For 7 crystals of space group P4mm, the mean nearest-neighbour distance, Debye temperature and bulk modulus were calculated with MACE-MPA-0 in MACE. The results are given below.

```
crystal      mean nearest-neighbour distance (Å)  elastic Debye temperature (K)  bulk modulus (GPa)
Al5Co2PtRu2                                2.540                         488.90              192.83
Th2BiIO2                                   2.710                         219.86               53.55
Th2SbIO2                                   2.700                         297.19              117.67
Th2AsIO2                                   2.628                         279.10               99.73
Mn6ZnHgCN                                  2.114                         430.51              133.89
Fe2Pd3Pt3                                  2.753                         340.23              206.33
VWSi2Ge2                                   2.580                         516.43              168.39
```

As a rule, the bulk modulus rises as the Debye temperature rises, although individual crystals deviate. One exception is VWSi2Ge2 compared with Fe2Pd3Pt3. Its Debye temperature of 516.43 K exceeds the 340.23 K of Fe2Pd3Pt3, while its bulk modulus of 168.39 GPa is lower than the 206.33 GPa of Fe2Pd3Pt3. Moving down the group in Th2AsIO2 99.73 GPa, Th2SbIO2 117.67 GPa, Th2BiIO2 53.55 GPa, the bulk modulus does not follow a monotonic course. Of the crystals in the table, Fe2Pd3Pt3 has the highest bulk modulus, at 206.33 GPa, and Th2BiIO2 has the lowest bulk modulus, at 53.55 GPa. Splitting the table, the 3 crystals that contain thorium give a mean bulk modulus of 90.32 GPa and the others a mean of 175.36 GPa.